**Effective hole mass and effective electron mass of crystals of three elements**

Using LDA in FLEUR, we obtained the effective hole mass and effective electron mass of 11 crystals of three elements. The table shows them. The crystal structures were relaxed with PBE+D3(BJ) beforehand. The mean atomic mass follows directly from the composition. It is not computed.

```
crystal   structure  hole mass (mₑ)  mean atomic mass (u)  electron mass (mₑ)
In2SeS        P-3m1            0.12                  85.2                0.07
Ga3InSe4       P3m1            0.13                  80.0                0.07
InSbSe3         R3m            0.35                  94.7                0.22
In2SeS         C2/m            0.25                  85.2                0.24
Ge2CO2        I-4m2            0.65                  37.9                0.27
SrIF         P4/nmm            0.82                  77.8                0.28
ZnSnO2       P2_1/m            1.30                  54.0                0.40
Sc2Te2Se        R3m            0.24                  84.8                0.46
MoTeS           R3m            0.89                  85.2                0.48
WSeS          P-3m1            0.76                  98.3                0.49
Hg3SeS2          C2            1.08                 124.1                0.96
```

The effective hole mass ranges from 0.12 mₑ for In2SeS (P-3m1) to 1.30 mₑ for ZnSnO2. A trend links the two properties. When the effective hole mass is larger, the effective electron mass is usually larger as well. Ge2CO2 and Sc2Te2Se go against this trend. The effective hole mass of Ge2CO2 is larger (0.65 mₑ against 0.24 mₑ). Yet its effective electron mass is smaller: 0.27 mₑ against 0.46 mₑ.